**Computed change in volume per atom and distance to the site's neighbours for point defects in crystals that contain mercury**

The entries in the table are the change in volume per atom and distance to the site's neighbours of 8 point defects in crystals that contain mercury, computed with PBEsol in Quantum ESPRESSO.

```
crystal,crystal structure,defect,change in volume (%),mean distance to neighbours (Å)
CdHgS2,P3m1,12.5% Br,5.2,2.8850
CdHg4Te5,I-4m2,12.5% In,1.3,2.8511
Hg8Se3S5,P3m1,6.67% As,0.3,2.5444
Ba2CuHgO4,P4/mmm,"Cs-doped, cell of 32 atoms",0.1,3.0105
CsHgSb,P6_3/mmc,"Ge-doped, cell of 24 atoms",-1.2,2.6202
HgCdTe2,P3m1,"Li-doped, cell of 36 atoms",-1.4,2.7001
ZnHgO2,R3m,25% N,-1.6,2.0250
CdHgTeS,Pmm2,25% P,-4.7,2.4866
```

On the whole, the change in volume per atom is larger where the distance to the site's neighbours is larger. The trend does not hold for Cs-doped Ba2CuHgO4 and CdHg4Te5 with 12.5% In. With 3.0105 Å, Cs-doped Ba2CuHgO4 has the larger distance to the site's neighbours (against 2.8511 Å for CdHg4Te5 with 12.5% In), but its change in volume per atom is smaller: 0.1 % against 1.3 %. One more exception involves Li-doped HgCdTe2 and Hg8Se3S5 with 6.67% As. If we compare the two, the distance to the site's neighbours of Li-doped HgCdTe2 is larger, 2.7001 Å against 2.5444 Å. Its change in volume per atom, however, is smaller: -1.4 % for Li-doped HgCdTe2 and 0.3 % for Hg8Se3S5 with 6.67% As. The change in volume per atom ranges from -4.7 % for CdHgTeS with 25% P to 5.2 % for CdHgS2 with 12.5% Br.